Films with (110) faces: mean nearest-neighbour distance, minimum direct gap and ionisation energy

For 16 films with (110) faces, the mean nearest-neighbour distance, minimum direct gap and ionisation energy were calculated with PBE. The calculations were run in GPAW, and the results are collected in the table.

| crystal | crystal structure | film | mean nearest-neighbour distance (Å) | minimum direct gap (eV) | ionisation energy (eV) |
|---|---|---|---|---|---|
| InAs(110) | zinc blende | 8.7 Å | 2.65 | 0.8 | 4.9 |
| HfC(110) | zinc blende | 7.1 Å | 2.12 | 0.3 | 3.3 |
| CdPdO2(110) | Pmna | 3.5 Å | 2.02 | 0.8 | 5.5 |
| YIrC2(110) | Amm2 | 8.5 Å | 1.82 | 0.3 | 3.6 |
| LiCl(110) | rock salt | 3.6 Å | 2.31 | 5.2 | 7.1 |
| CdSe(110) | zinc blende | 8.8 Å | 2.62 | 1.3 | 5.7 |
| SrCa2BiP(110) | – | 9 Å, Bi at the surface | 2.93 | 0.7 | 3.6 |
| SnSiO4(110) | C222_1 | 10.5 Å | 1.71 | 2.6 | 8.3 |
| CsI(110) | – | 10 Å, Cs at the surface | 4.00 | 3.3 | 4.9 |
| Li2S(110) | antifluorite | 6.0 Å | 2.42 | 3.3 | 5.3 |
| HfSiTe4(110) | Cmc2_1 | 3.8 Å | 2.63 | 1.4 | 5.1 |
| GaAgSe2(110) | I-42d | 4.3 Å | 2.43 | 2.4 | 6.0 |
| CdS(110) | zinc blende | 14.6 Å | 2.52 | 1.4 | 6.0 |
| BaSe(110) | rock salt | 9.4 Å | 3.18 | 2.1 | 4.0 |
| RbKAu2(110) | Heusler | 14.5 Å | 3.50 | 0.6 | 3.4 |
| SrS(110) | rock salt | 12.9 Å | 2.94 | 2.2 | 4.1 |

When the crystals are compared by ionisation energy, those with the higher values are mostly found to have a larger minimum direct gap too. CdS(110) and CsI(110) go against this. Although the ionisation energy of CdS(110) (6.0 eV) is higher than that of CsI(110) (4.9 eV), a smaller minimum direct gap is obtained for CdS(110): 1.4 eV against 3.3 eV.